**The distance to the site's neighbours, substitution energy and density of states near the Fermi level of vanadium-doped crystals**

The table below lists the distance to the site's neighbours, substitution energy and density of states near the Fermi level of 9 vanadium-doped crystals, all of which were calculated with HSE06 in the unnamed code.

| crystal | crystal structure | defect | mean distance to neighbours (Å) | substitution energy (eV) | DOS within 0.4 eV of the Fermi level (states/eV per atom) |
|---|---|---|---|---|---|
| WB2 | P6_3/mmc | V-doped, cell of 48 atoms | 2.2929 | −1.449 | 0.22 |
| Ru | hcp | V-doped, cell of 36 atoms | 2.6480 | −0.790 | 0.63 |
| Mo3Ge | Pm-3n | V-doped, cell of 32 atoms | 2.8314 | −0.711 | 0.40 |
| Ta3Au | Pm-3n | V-doped, cell of 32 atoms | 3.0107 | −0.543 | 0.80 |
| Al | I4/mmm | V-doped, cell of 36 atoms | 2.7712 | −0.527 | 0.36 |
| TiSi2 | Fddd | V-doped, cell of 36 atoms | 2.6257 | 0.211 | 0.26 |
| Ta2GaC | P6_3/mmc | V-doped, cell of 32 atoms | 2.0634 | 0.215 | 0.30 |
| NbB2 | P6/mmm | V-doped, cell of 54 atoms | 2.3915 | 0.359 | 0.29 |
| TiAg | P4/nmm | V-doped, cell of 32 atoms | 2.8468 | 0.811 | 0.38 |

Of all the entries, V-doped Ta3Au shows the largest distance to the site's neighbours, namely 3.0107 Å, and V-doped Ta2GaC the smallest, namely 2.0634 Å. Looking across the table, the distance to the site's neighbours and the density of states near the Fermi level mostly move together, so that a larger distance to the site's neighbours usually comes with a higher density of states near the Fermi level. Against this trend, V-doped TiSi2 combines a larger distance to the site's neighbours than V-doped Ta2GaC (2.6257 Å versus 2.0634 Å) with a density of states near the Fermi level that is lower (0.26 states/eV per atom versus 0.30 states/eV per atom). The comparison of V-doped TiAg with V-doped Ru also runs against the trend, since V-doped TiAg reaches a larger distance to the site's neighbours (2.8468 Å versus 2.6480 Å) but its density of states near the Fermi level (0.38 states/eV per atom) is lower than that of V-doped Ru (0.63 states/eV per atom). Although the distance to the site's neighbours of V-doped Ru (2.6480 Å) is very close to that of V-doped TiSi2 (2.6257 Å), the two differ clearly in density of states near the Fermi level, with 0.63 states/eV per atom against 0.26 states/eV per atom. Each defect is treated as neutral, and its energy is calculated for atoms exchanged with the pure elements.